Below are net spin moment per atom, Fermi velocity and degree of spin polarisation near the Fermi level of 14 crystals of three elements. All values were calculated in PySCF with PBE. Geometries come from a prior relaxation with PBEsol.

| crystal | net moment per atom (μB) | mean Fermi velocity (×10⁵ m/s) | degree of spin polarisation (%) |
|---|---|---|---|
| LiTbIn (half-Heusler) | 2.38 | 2.9 | 15.1 |
| TbGaAg2 (Heusler) | 1.52 | 7.1 | 17.2 |
| LiTbSn (half-Heusler) | 2.47 | 2.8 | 17.8 |
| LiTbBi (half-Heusler) | 2.73 | 2.7 | 33.6 |
| LiTbSi (half-Heusler) | 2.41 | 3.5 | 34.3 |
| TbZn2Ga (Heusler) | 1.65 | 2.6 | 58.4 |
| TaFe2W (Heusler) | 0.70 | 3.1 | 59.2 |
| TiTaFe2 (Heusler) | 0.23 | 3.7 | 61.8 |
| CoNiSi (half-Heusler) | 0.50 | 2.0 | 64.4 |
| TbGaCd2 (Heusler) | 1.63 | 2.1 | 65.7 |
| FeCoPd2 (Heusler) | 1.42 | 2.6 | 85.0 |
| TmInAg2 (Heusler) | 0.35 | 1.0 | 86.7 |
| TmInAu2 (Heusler) | 0.34 | 1.2 | 86.9 |
| DyPtBi (half-Heusler) | 1.68 | 0.3 | 97.7 |

A higher degree of spin polarisation near the Fermi level tends to go with a lower Fermi velocity, with some exceptions. TiTaFe2 is an exception: its degree of spin polarisation near the Fermi level is higher than that of LiTbSn (61.8 % against 17.8 %), yet its Fermi velocity is higher (3.7 ×10⁵ m/s against 2.8 ×10⁵ m/s). The tendency fails for TaFe2W and LiTbBi too: although the degree of spin polarisation near the Fermi level of TaFe2W (59.2 %) is higher than that of LiTbBi (33.6 %), its Fermi velocity (3.1 ×10⁵ m/s) is higher than that of LiTbBi (2.7 ×10⁵ m/s). The highest Fermi velocity belongs to TbGaAg2, at 7.1 ×10⁵ m/s. The lowest Fermi velocity belongs to DyPtBi, at 0.3 ×10⁵ m/s.